## Formation energy and band gap of crystals that contain scandium

This page collects formation energy and band gap for 8 crystals that contain scandium. All values come from PBEsol calculations in the unnamed code.

| crystal | structure | formation energy (eV/atom) | band gap (eV) |
|---|---|---|---|
| LuSc2AlO6 | P-6m2 | -3.321 | 3.460 |
| YSc3N | Pm-3m | -0.593 | 0.000 |
| Sc3B5As8 | Pm | -0.214 | 0.000 |
| Sc2AlN3 | P2_1/m | -1.751 | 0.337 |
| Sc3RuC4 | Immm | -0.556 | 0.000 |
| Sc2Ag2TeSe3 | Fmm2 | -0.835 | 1.248 |
| Ba2ScCu3O7 | Pmmm | -1.848 | 0.000 |
| Sc2Al2SiC2 | R3m | 0.120 | 0.000 |

Sc2Al2SiC2 shows the highest formation energy in the table, at 0.120 eV/atom, while LuSc2AlO6 has the lowest, at -3.321 eV/atom. Crystals with a higher formation energy mostly have a smaller band gap. Compare Sc2Ag2TeSe3 with Ba2ScCu3O7: Sc2Ag2TeSe3 has the higher formation energy, -0.835 eV/atom against -1.848 eV/atom, while its band gap of 1.248 eV is larger than the 0.000 eV of Ba2ScCu3O7.